We calculated the lattice parameter a, density and density of states near the Fermi level of 18 crystals of the CsCl type. The method was LAK. The calculations ran in VASP. Unlike the other values, the mean atomic mass is fixed by the formula.

```
crystal	mean atomic mass (u)	a (Å)	density (g/cm³)	DOS within 0.2 eV of the Fermi level (states/eV per atom)
AlCu	45.3	2.98	5.653	0.311
TaRu	141.0	3.20	14.322	1.470
TiRu	74.5	3.11	8.218	0.200
AlPt	111.0	3.08	12.600	0.309
AgW	145.9	3.24	14.230	1.110
CuW	123.7	3.04	14.665	0.919
LiZn	36.2	3.08	4.115	0.283
LiCu	35.2	2.96	4.518	0.302
AuW	190.4	3.24	18.610	1.179
NiPt	126.9	3.00	15.534	1.551
MgAg	66.1	3.37	5.756	0.277
ZnCu	64.5	2.98	8.081	0.243
VW	117.4	3.10	13.130	0.880
TiRh	75.4	3.14	8.115	1.433
AlGa	48.4	3.25	4.684	0.400
LuAu	186.0	3.54	13.877	0.462
MgPd	65.4	3.21	6.591	0.427
AlRu	64.0	3.00	7.851	0.776
```

Crystals with a higher mean atomic mass mostly have a higher density as well. An exception is LuAu. Its mean atomic mass of 186.0 u is higher than the 123.7 u of CuW. Its density of 13.877 g/cm³ is lower than the 14.665 g/cm³ of CuW.

LuAu is less dense than CuW even with heavier atoms. Density is the mean atomic mass divided by the volume per atom. The volume per atom is 22.3 Å³ for LuAu and 14.0 Å³ for CuW. The volume difference is what makes LuAu less dense. AuW has the highest density, with 18.610 g/cm³. LiZn has the lowest, with 4.115 g/cm³. Split the table into two groups. The 4 crystals that contain tungsten have a mean density of 15.159 g/cm³. The rest have a mean of 8.565 g/cm³.